Electron affinity, band gap and ionisation energy of films that contain selenium: calculated values

The table below lists the electron affinity, band gap and ionisation energy of 8 films that contain selenium. All values were calculated with HSE06@PBE in GPAW. Prior to these calculations, the structures were relaxed with r2SCAN.

```
crystal	crystal structure	film	electron affinity (eV)	band gap (eV)	ionisation energy (eV)
MgSe(11-20)	wurtzite	10.6 Å	3.089	3.7	6.8
Pb2TeSe(110)	P4mm	6.3 Å	3.230	1.5	4.7
GeSnSe2(110)	Cmc2_1	12.5 Å	3.453	1.6	5.0
GaAgSe2(110)	I-42d	4.2 Å	3.489	3.2	6.7
ZnCdSe2(11-20)	P3m1	8.3 Å	3.844	2.6	6.4
GeSnTeSe(11-20)	R3m	10.5 Å	4.005	0.9	4.9
Cd3Se2S(100)	Imm2	8.6 Å	4.124	2.3	6.4
CdSe(110)	zinc blende	8.8 Å	4.165	2.1	6.3
```

The band gap ranges from 0.9 eV for GeSnTeSe(11-20) to 3.7 eV for MgSe(11-20). In general, the ionisation energy tends to be higher where the band gap is larger. A counterexample is provided by Pb2TeSe(110) and GeSnTeSe(11-20). With a band gap of 1.5 eV, Pb2TeSe(110) exceeds the 0.9 eV of GeSnTeSe(11-20) in this respect, yet its ionisation energy is lower: 4.7 eV, as opposed to 4.9 eV for GeSnTeSe(11-20).